Here are 11 crystals of three elements. We calculated their Fermi velocity and density of states near the Fermi level with PBEsol, using FLEUR. The structures weren't relaxed with the same method. That was done beforehand with PBE+D3(BJ). The mean atomic mass isn't a calculated result. It follows straight from the formula.

```
crystal        mean Fermi velocity (×10⁵ m/s)  mean atomic mass (u)  DOS within 0.2 eV of the Fermi level (states/eV per atom)
HfTeSe (P3m1)                           4.321                   128                                                       0.23
AuBSe2 (P3m1)                           8.360                    91                                                       0.25
PtTeSe (P3m1)                           5.457                   134                                                       0.34
TaSbCl (P3m1)                           5.272                   113                                                       0.43
SnTeSe (P3m1)                           6.067                   108                                                       0.47
NiTeSe (P3m1)                           5.646                    88                                                       0.48
NbBiCl (P3m1)                           4.304                   112                                                       0.56
InAuO2 (P4mm)                           2.251                    86                                                       0.60
TaPF (P3m1)                             3.757                    77                                                       0.65
NbSbBr (P3m1)                           3.701                    98                                                       0.65
NbPBr (P3m1)                            2.983                    68                                                       0.88
```

Which crystal has the highest Fermi velocity? That's AuBSe2, at 8.360 ×10⁵ m/s. The lowest belongs to InAuO2, at 2.251 ×10⁵ m/s. Put the Fermi velocity next to the density of states near the Fermi level. Mostly, when one goes up, the other goes down. Here's an exception. The Fermi velocity of SnTeSe, 6.067 ×10⁵ m/s, is higher than the 4.321 ×10⁵ m/s of HfTeSe. Even so, the density of states near the Fermi level of SnTeSe is higher: 0.47 states/eV per atom, where HfTeSe has 0.23 states/eV per atom.